Notes on crystals that contain oxygen: effective hole mass and mean nearest-neighbour distance

This table lists the effective hole mass and mean nearest-neighbour distance of 11 crystals that contain oxygen. All values were calculated with PBE in VASP.

```
crystal,hole mass (mₑ),mean nearest-neighbour distance (Å)
TiSiO4 (Pnc2),1.48,1.7920
ZrTi3O8 (Pm),4.45,1.8720
LiAu7O4 (C2/m),0.32,2.0101
Si2GeCO8 (P3),2.00,1.5324
Ga2InBiO6 (R-3),2.15,2.0456
Bi2SeO2 (I4/mmm),0.49,2.5381
BaCu2O2 (I4_1/amd),0.96,2.0074
Sr2MnO4 (I4/mmm),2.05,2.1002
La2LuAlO6 (R-3),1.50,2.0580
Na2NbSbO6 (R-3),2.53,2.0714
ZrHfS3O (Immm),0.38,2.3405
```

Sort the crystals by the effective hole mass, and the mean nearest-neighbour distance shows no clear pattern. The effective hole mass spans a range from 0.32 mₑ for LiAu7O4 to 4.45 mₑ for ZrTi3O8.